Computed work function and density of states near the Fermi level for a set of films with (010) faces that contain germanium

Listed in the table are the work function and density of states near the Fermi level of 16 films with (010) faces that contain germanium, computed with LDA using the SIESTA 5.4.2 code. Keep in mind that a different method, PBE, was used to relax the crystal structures before these calculations were done.

```
crystal           crystal structure                    film  work function (eV)  DOS within 0.2 eV of the Fermi level (states/eV per atom)
Ti2SiGe(010)                   C2/m                   3.7 Å               3.777                                                       1.65
HfTiGe2(010)                   Amm2                   7.7 Å               3.869                                                       0.78
W2Si2GeC(010)                     –   8 Å, C at the surface               4.840                                                       0.70
PtW2Si2Ge(010)                    –  8 Å, Pt at the surface               4.863                                                       0.68
WSiGe(010)                        –  8 Å, Ge at the surface               4.506                                                       0.59
NiPtGe2(010)                 P2_1/m                   5.5 Å               4.758                                                       0.56
PdW2Si2Ge(010)                    –  8 Å, Pd at the surface               4.594                                                       0.56
Hf3CoPd2Ge3(010)               Amm2                  17.7 Å               3.736                                                       0.53
Zr2SiGe(010)                 P2_1/m                   7.7 Å               3.519                                                       0.52
CoNiGe2(010)                 Pmc2_1                   5.9 Å               4.398                                                       0.48
Ni2SiGe(010)                 Pmc2_1                  17.2 Å               4.453                                                       0.44
SiGeC(010)                     C2/m                   5.1 Å               4.660                                                       0.42
Pt2SiGe(010)                 Pmc2_1                  18.3 Å               4.812                                                       0.41
Pd2SiGe(010)                 Pmc2_1                  18.8 Å               4.577                                                       0.39
Si2Ge2SnC(010)                   Cm                   5.5 Å               4.591                                                       0.35
Na2Au2GePb(010)                  Cm                   9.3 Å               3.707                                                       0.35
```

We looked for a connection between work function and density of states near the Fermi level in these data but found none that is clear. Compare Ti2SiGe(010) and Hf3CoPd2Ge3(010). Their work function is very similar, 3.777 eV against 3.736 eV, while the density of states near the Fermi level is 1.65 states/eV per atom for Ti2SiGe(010) and 0.53 states/eV per atom for Hf3CoPd2Ge3(010).